**Crystals that contain sulfur compared by band gaps**

Here are 11 crystals that contain sulfur. Their band gaps were calculated with WC in GPAW. The crystal structures used here were relaxed with rev-vdW-DF2 first. The mean atomic mass column is taken from the formula, not calculated.

| crystal | structure | band gap (eV) | mean atomic mass (u) |
|---|---|---|---|
| PtMoS4 | P2/m | 0.000 | 69.88 |
| ZnPbS2 | P-6m2 | 0.826 | 84.17 |
| Sn2SeS | Pmn2_1 | 0.510 | 87.11 |
| ReSeS | R3m | 0.000 | 99.08 |
| WS2 | P6_3/mmc | 0.947 | 82.65 |
| Pb2SeS | P4mm | 0.195 | 131.36 |
| GeSnS2 | P4/nmm | 0.162 | 63.86 |
| TaFeS4 | P-6m2 | 0.000 | 60.84 |
| TaSeS | R3m | 0.000 | 97.33 |
| Ge8Se7S | Pm | 0.646 | 72.87 |
| NbSn4Se2S8 | P3m1 | 0.000 | 65.48 |

Sorting by the mean atomic mass does not sort the band gap in any clear way.

WC usually underestimates band gaps compared with measurement.